What follows is a table of elastic constant C11 and minimum optical phonon frequency for 13 crystals of space group R3m that contain selenium, computed with PET-MAD-S 1.6+D3(BJ) in UPET.

```
crystal      C11 (GPa)  min. optical phonon at Γ (cm⁻¹)
Hg2TeSe          63.43                               19
MgCd4Te3Se2      63.99                               22
Bi3SbTe3Se3      67.96                               17
ZnPbSe2          73.76                               25
InSbTeSe2        76.20                               44
Cd7Se3S4         79.17                               19
ScBiTe2Se        81.47                               37
Mg7Se3S4         82.09                               32
Mg5Se2S3         82.32                               40
Ga2TeSe          85.05                               51
Zn2Cd3Se2S3      88.77                               27
Zn2TeSe          95.31                               52
MgZn4SeS4       111.41                               41
```

For Bi3SbTe3Se3 the minimum optical phonon frequency is 17 cm⁻¹, the lowest in the set, whereas Zn2TeSe reaches 52 cm⁻¹, the highest. Mostly, the crystals with a higher elastic constant C11 also show a higher minimum optical phonon frequency. Zn2Cd3Se2S3 goes against this: its elastic constant C11 is higher than that of InSbTeSe2 (88.77 GPa against 76.20 GPa), yet its minimum optical phonon frequency is lower, 27 cm⁻¹ against 44 cm⁻¹. Averaged over the 3 crystals that contain cadmium, the minimum optical phonon frequency is 23 cm⁻¹, compared with 36 cm⁻¹ for the rest.